Using UPET 0.3.1 with PET-MAD-S 1.6, the elastic constant C44 and shear modulus were calculated for 9 crystals that contain strontium, and the results are collected in the table below.

```
crystal           structure  C44 (GPa)  shear modulus (GPa)
SrCuAgSi                R3m       22.2                 29.8
SrSnO3     cubic perovskite       90.8                102.0
SrZrO3     cubic perovskite       75.1                 93.8
Sr2VAlO6              Fm-3m      149.1                126.8
SrSi2                P4_332       40.9                 25.4
Sr2AgPt                 R3m       12.1                 13.6
NaSr2SiBr              P4mm        2.8                  9.1
Sr2WMoO8                I-4       33.1                 33.2
SrAlS2F              P4/mmm       61.7                 62.7
```

When the crystals are compared, those with a higher shear modulus usually also show a higher elastic constant C44, though there may be exceptions. An exception is SrCuAgSi: its shear modulus is higher than that of SrSi2 (29.8 GPa against 25.4 GPa), yet its elastic constant C44 is lower (22.2 GPa against 40.9 GPa). If the table is split, the 4 crystals that contain oxygen give a mean elastic constant C44 of 87.0 GPa, and the remaining crystals give 27.9 GPa. The elastic constant C44 ranges from 2.8 GPa for NaSr2SiBr up to 149.1 GPa for Sr2VAlO6.

Calculations like these do not show whether all of these crystals can actually be made, and some of them exist only on paper.